We calculated the density of states near the Fermi level, lattice parameter a and lattice parameter b of 6 crystals of space group Cmcm that contain boron with rSCAN, using VASP. The values are collected below. Mean atomic masses come directly from the formulas, not from the calculations.

| crystal | mean atomic mass (u) | DOS within 0.2 eV of the Fermi level (states/eV per atom) | a (Å) | b (Å) |
|---|---|---|---|---|
| CrB | 31.40 | 0.615 | 2.91 | 7.79 |
| Re3B | 142.36 | 0.541 | 2.90 | 9.35 |
| TiB | 29.34 | 0.482 | 3.28 | 8.46 |
| HfB | 94.65 | 0.430 | 3.50 | 9.11 |
| MoB | 53.38 | 0.422 | 3.15 | 8.50 |
| NbB | 51.86 | 0.233 | 3.31 | 8.77 |

Sorting by density of states near the Fermi level roughly reverses the order by lattice parameter a: a higher density of states near the Fermi level mostly goes with a smaller lattice parameter a. Compare CrB and Re3B: the density of states near the Fermi level of CrB is higher (0.615 states/eV per atom against 0.541 states/eV per atom), while its lattice parameter a of 2.91 Å is larger than the 2.90 Å of Re3B.